# The calculated band gap, lattice parameter c and effective electron mass of a set of crystals of space group I4/mcm

Using SCAN in VASP, we calculated the band gap, lattice parameter c and effective electron mass of 7 crystals of space group I4/mcm, and the results are collected in the table below.

```
crystal,band gap (eV),c (Å),electron mass (mₑ)
KHF2,8.0,6.68,0.57
CsHF2,7.3,7.77,0.51
ScAlO3,3.2,7.16,1.17
AlBiO3,1.9,7.60,0.23
NaAlTe2,1.7,6.85,0.31
AlInO3,1.3,7.17,0.25
AlGaO3,1.0,6.73,0.21
```

- No crystal in the table has an effective electron mass above that of ScAlO3, which comes to 1.17 mₑ, and none falls below that of AlGaO3, at 0.21 mₑ.
- On the whole, crystals with a larger band gap also have a larger effective electron mass, though the rule is not strict.
- One pair that breaks the pattern is KHF2 and ScAlO3. Although KHF2 has a larger band gap (8.0 eV, compared with 3.2 eV for ScAlO3), its effective electron mass is smaller (0.57 mₑ, compared with 1.17 mₑ).